# A look at change in volume per atom and distance to the site's neighbours in point defects in crystals that contain aluminium

Here are 11 point defects in crystals that contain aluminium, each with its change in volume per atom and distance to the site's neighbours. The numbers come from calculations with MACE-MPA-0, run in MACE 0.3.16.

```
crystal     crystal structure                                           defect  change in volume (%)  mean distance to neighbours (Å)
AlCu                     C2/m                                           20% Ga                   0.5                             2.71
AlGa3In4N8                 Pm                       Cd-doped, cell of 32 atoms                   2.8                             2.24
CaAl2             cubic Laves                                         6.25% La                   0.3                             3.36
AlInAsP                  Pmm2   25% S, −1.5% biaxial strain in the (001) plane                   0.0                             2.57
HfAlPd           half-Heusler                                         6.25% Ag                   0.2                             2.74
Al4Co2NiAg               Pmmm                                           25% Au                   4.9                             2.62
Al2O3                     R3m  16.7% N, −2% biaxial strain in the (0001) plane                   1.9                             2.03
AlTlAsP                  Pmm2                       Se-doped, cell of 32 atoms                   1.0                             2.71
Al5Rh2               P6_3/mmc                       Ir-doped, cell of 28 atoms                   0.6                             2.53
AlGaPN                    R3m                                           25% Mg                  -1.4                             2.00
HfAl3                  I4/mmm                                         12.5% Zr                   0.2                             2.89
```

Knowing the change in volume per atom of a crystal here says little about its distance to the site's neighbours. Of all the crystals here, CaAl2 with 6.25% La has the largest distance to the site's neighbours, at 3.36 Å. AlGaPN with 25% Mg has the smallest, at 2.00 Å.